### Mean nearest-neighbour distance and shear modulus of crystals of space group P-43m

We calculated the mean nearest-neighbour distance and shear modulus of 14 crystals of space group P-43m. The method was r2SCAN, and the program was VASP 6.6.1.

| crystal | mean nearest-neighbour distance (Å) | shear modulus (GPa) |
|---|---|---|
| Al4AsP3 | 2.385 | 50.35 |
| MgHg3Te4 | 2.818 | 13.74 |
| NbAg3S4 | 2.419 | 11.75 |
| AlIn3N4 | 2.008 | 68.75 |
| Al3GaSb4 | 2.670 | 32.65 |
| SiGe3C4 | 1.931 | 168.40 |
| Mg4TeSe3 | 2.611 | 16.83 |
| CdHg3Te4 | 2.844 | 13.40 |
| In4Sb3As | 2.745 | 22.68 |
| Hg3PbTe4 | 2.905 | 3.23 |
| Al3InN4 | 1.937 | 105.46 |
| Cd4Se3S | 2.599 | 15.86 |
| Si7Sn | 2.399 | 60.18 |
| Si3GeC4 | 1.902 | 190.98 |

Crystals with a larger mean nearest-neighbour distance mostly have a lower shear modulus. There are exceptions. Among the departures from this tendency is In4Sb3As. Its mean nearest-neighbour distance of 2.745 Å exceeds the 2.419 Å of NbAg3S4, whereas its shear modulus (22.68 GPa) is higher than the 11.75 GPa found for NbAg3S4. Of all crystals here, Si3GeC4 has the highest shear modulus. Its value is 190.98 GPa. The lowest shear modulus belongs to Hg3PbTe4, with 3.23 GPa.